Crystals of the ReO3 type and their density and volume per atom

For 17 crystals of the ReO3 type, the density and volume per atom were calculated with PBE. The program used was the unnamed code. The table below shows the results. The column with the mean atomic mass was not calculated. It is obtained from the formula of each crystal.

| crystal | density (g/cm³) | mean atomic mass (u) | volume per atom (Å³) |
|---|---|---|---|
| Pb3Se | 5.90 | 175.1 | 49.3 |
| TaI3 | 5.33 | 140.4 | 43.7 |
| Nb3Ag | 5.17 | 96.6 | 31.1 |
| OsBr3 | 5.14 | 107.5 | 34.7 |
| In3Cu | 5.10 | 102.0 | 33.2 |
| TaC3 | 4.85 | 54.2 | 18.6 |
| HfGe3 | 4.68 | 99.1 | 35.1 |
| MoSe3 | 4.57 | 83.2 | 30.2 |
| CuF3 | 3.68 | 30.1 | 13.6 |
| TiBr3 | 3.51 | 71.9 | 34.0 |
| MoS3 | 3.11 | 48.0 | 25.7 |
| SiO3 | 3.01 | 19.0 | 10.5 |
| Zn3Se | 2.87 | 68.8 | 39.8 |
| CoCl3 | 2.71 | 41.3 | 25.3 |
| SiC3 | 2.05 | 16.0 | 13.0 |
| ScCl3 | 2.03 | 37.8 | 31.0 |
| Al3Cl | 1.22 | 29.1 | 39.6 |

The density is highest for Pb3Se, at 5.90 g/cm³, and lowest for Al3Cl, at 1.22 g/cm³. When the crystals are compared by mean atomic mass, those with a higher mean atomic mass mostly also have a higher density. Compare Zn3Se and CuF3. Zn3Se has the higher mean atomic mass, 68.8 u against 30.1 u. Its density, however, is lower: 2.87 g/cm³ against 3.68 g/cm³. The volume per atom explains the result. For Zn3Se it is 39.8 Å³, and for CuF3 it is 13.6 Å³. Because density equals mean atomic mass over volume per atom, the larger volume makes Zn3Se the less dense crystal, although its atoms are heavier. Averaged over the 3 crystals that contain chlorine, the density is 1.99 g/cm³. Averaged over the rest, it is 4.21 g/cm³.